The table below lists the mean nearest-neighbour distance and surface energy of 11 films with (11-20) faces, all of which were calculated with EAM in LAMMPS.

| crystal | crystal structure | film | mean nearest-neighbour distance (Å) | surface energy (J/m²) |
|---|---|---|---|---|
| FeCoNi(11-20) | P3m1 | 6.0 Å | 2.417 | 1.7 |
| FeNi(11-20) | WC type | 7.5 Å | 2.434 | 1.8 |
| Fe3CoNiPt(11-20) | P3m1 | 4.0 Å | 2.452 | 2.2 |
| AlNiCu2(11-20) | P3m1 | 8.0 Å | 2.517 | 1.6 |
| AlNiCu(11-20) | P3m1 | 6.7 Å | 2.521 | 1.5 |
| Al2CuAg(11-20) | P-6m2 | 5.7 Å | 2.626 | 1.3 |
| PdPt(11-20) | R-3m | 6.9 Å | 2.639 | 2.2 |
| TiAlCu(11-20) | P3m1 | 6.9 Å | 2.657 | 1.4 |
| WMo2(11-20) | P-3m1 | 9.0 Å | 2.710 | 2.3 |
| AgW2(11-20) | CdI2 type | 6.9 Å | 2.721 | 1.7 |
| MgZr(11-20) | R-3m | 10.6 Å | 3.006 | 1.4 |

In this table, the mean nearest-neighbour distance and the surface energy do not seem to be related in any clear way. The crystals FeNi(11-20) and Fe3CoNiPt(11-20) show that a similar mean nearest-neighbour distance does not mean a similar surface energy, since their mean nearest-neighbour distance values are 2.434 Å and 2.452 Å but their surface energy values are 1.8 J/m² and 2.2 J/m². Among the 4 crystals that contain copper, the surface energy averages 1.4 J/m², whereas the other crystals average 1.9 J/m². The two ends of the range of surface energy are WMo2(11-20), with the highest surface energy of 2.3 J/m², and Al2CuAg(11-20), with the lowest surface energy of 1.3 J/m².